**Table of computed defect formation energy, outward shift of the neighbours and maximum shift of a host atom for silicon vacancies in crystals that contain germanium**

This table gives calculated values of the defect formation energy, outward shift of the neighbours and maximum shift of a host atom for 17 silicon vacancies in crystals that contain germanium. The calculations used MACE-MPA-0 and were carried out in MACE 0.3.16.

```
crystal     crystal structure                                                defect  defect formation energy (eV)  mean outward shift of neighbours (Å)  max. shift of a host atom (Å)
Si5Ge3Sn6                  Cm  Si vacancy (next to 1 Ge and 3 Si), cell of 27 atoms                         1.250                                 -0.53                           2.13
Si8Ge3Sn                   Cm            Si vacancy (site 5 of 8), cell of 23 atoms                         1.372                                 -0.57                           2.09
Si4Ge3                    R3m            Si vacancy (site 6 of 8), cell of 41 atoms                         2.501                                 -0.53                           1.96
SiGe4SnPb2               Amm2                          Si vacancy, cell of 31 atoms                         0.684                                 -0.71                           1.28
Si3Ge3N8                   R3                          Si vacancy, cell of 27 atoms                         8.671                                  0.25                           0.77
Si7Ge                      Cm            Si vacancy (site 5 of 7), cell of 31 atoms                         2.912                                  0.48                           0.69
Si14GeSn                P-42m            Si vacancy (site 1 of 5), cell of 31 atoms                         2.311                                 -0.25                           0.61
Si11Ge                   P3m1           Si vacancy (site 9 of 11), cell of 35 atoms                         2.796                                 -0.24                           0.38
SiGe                     Pmma                          Si vacancy, cell of 31 atoms                         2.240                                 -0.29                           0.37
SiGe5                      R3            Si vacancy (site 1 of 2), cell of 23 atoms                         2.073                                 -0.26                           0.34
Si5Ge3                     Cm            Si vacancy (site 5 of 5), cell of 31 atoms                         2.410                                 -0.21                           0.29
Si5Ge6Sn                   Cm            Si vacancy (site 4 of 5), cell of 35 atoms                         2.110                                 -0.22                           0.24
Si2GeN4                  Imma            Si vacancy (4-fold site), cell of 55 atoms                         6.403                                  0.21                           0.23
Si2GeSnO8                Cmm2            Si vacancy (site 2 of 2), cell of 23 atoms                        13.068                                  0.13                           0.20
Si3GeO8                  Pmmm            Si vacancy (site 3 of 3), cell of 35 atoms                        13.237                                  0.14                           0.17
SiGeO4                P-42_1m                          Si vacancy, cell of 23 atoms                        13.560                                  0.10                           0.15
W3Si4Ge2                 Fmm2   Si vacancy (next to 5 Si and 5 W), cell of 26 atoms                         1.970                                  0.01                           0.10
```

A larger outward shift of the neighbours is, for the most part, accompanied by a higher defect formation energy. The Si vacancy in W3Si4Ge2 and the Si vacancy in Si4Ge3 do not follow the tendency. The outward shift of the neighbours is 0.01 Å for the Si vacancy in W3Si4Ge2 and -0.53 Å for the Si vacancy in Si4Ge3, so larger for the Si vacancy in W3Si4Ge2, while the defect formation energy of the Si vacancy in W3Si4Ge2 (1.970 eV) is lower than that of the Si vacancy in Si4Ge3 (2.501 eV). The 3 crystals that contain oxygen have a mean outward shift of the neighbours of 0.12 Å, while the remaining crystals have a mean of -0.20 Å. Among the crystals in the table, the Si vacancy in Si7Ge has the largest outward shift of the neighbours, at 0.48 Å, and the Si vacancy in SiGe4SnPb2 has the smallest outward shift of the neighbours, at -0.71 Å. The defect energies apply to neutral defects and are referenced to atoms exchanged with the pure elements.